Volume per atom and maximum atomic spin moment calculated for crystals that contain chromium

We calculated the volume per atom and maximum atomic spin moment of 10 crystals that contain chromium with rev-vdW-DF2, using VASP, and collect the results in the table below.

| crystal | structure | volume per atom (Å³) | max. spin moment of an atom (μB) |
|---|---|---|---|
| CrMoN3F3 | Cm | 14.599 | 1.0 |
| CrSe2 | Pa-3 | 18.426 | 2.4 |
| CrSe2 | Fd-3m | 20.267 | 2.5 |
| CrClO | P2/c | 15.575 | 2.7 |
| CrCoCl6 | R3 | 20.780 | 2.8 |
| CrRuCl6 | R3 | 21.514 | 2.8 |
| Cr3CoS4Br4 | Amm2 | 21.373 | 2.8 |
| CrBr2 | P-1 | 26.139 | 3.6 |
| CrFeBr3Cl3 | R3 | 24.569 | 3.7 |
| CrFeBr3F3 | R3 | 20.215 | 3.8 |

The maximum atomic spin moment ranges from 1.0 μB for CrMoN3F3 to 3.8 μB for CrFeBr3F3. For the majority of entries, a crystal whose volume per atom is larger than that of another also has a larger maximum atomic spin moment. This trend is not without exceptions. CrRuCl6 has a larger volume per atom than CrFeBr3F3 (21.514 Å³ against 20.215 Å³), yet its maximum atomic spin moment is smaller (2.8 μB against 3.8 μB). The volume per atom of CrSe2 (Fd-3m) (20.267 Å³) is close to that of CrFeBr3F3 (20.215 Å³), while the maximum atomic spin moment of CrSe2 (Fd-3m) (2.5 μB) departs clearly from that of CrFeBr3F3 (3.8 μB). For the 4 crystals that contain bromine, we obtain a mean maximum atomic spin moment of 3.5 μB, while the rest average 2.4 μB. Not every crystal treated here is necessarily one that can be made, since calculations of this kind do not show this, and some exist only on paper.